Below are 8 films that contain phosphorus with their minimum direct gap and ionisation energy. Every value comes from a PBE+D3(BJ) calculation in GPAW 26.7.0. The structures used here come from an earlier relaxation with PBEsol.

\begin{tabular}{lrrrr}
\hline
crystal & crystal structure & film & minimum direct gap (eV) & ionisation energy (eV) \\
\hline
Ga2InAs2P(100) & I-4m2 & 8.1 Å & 1.13 & 4.809 \\
InP(110) & zinc blende & 12.5 Å & 1.13 & 5.191 \\
Ga2AsP(110) & I-42d & 17.7 Å & 1.27 & 5.020 \\
AlGaInP3(010) & Imm2 & 9.9 Å & 1.41 & 5.332 \\
GaIn2P3(100) & I-4m2 & 4.0 Å & 1.54 & 5.331 \\
Al2InAsP2(100) & Imm2 & 8.0 Å & 1.59 & 5.431 \\
BP(10-10) & wurtzite & 5.5 Å & 1.66 & 5.431 \\
GaP(110) & zinc blende & 15.4 Å & 1.82 & 5.269 \\
\hline
\end{tabular}

There is a tendency for the ionisation energy to be higher in crystals whose minimum direct gap is larger. The tendency does not hold for GaP(110) and AlGaInP3(010). The minimum direct gap of GaP(110) is larger (1.82 eV against 1.41 eV), but its ionisation energy is lower (5.269 eV against 5.332 eV). The 3 crystals that contain arsenic have a mean ionisation energy of 5.087 eV, the others one of 5.311 eV.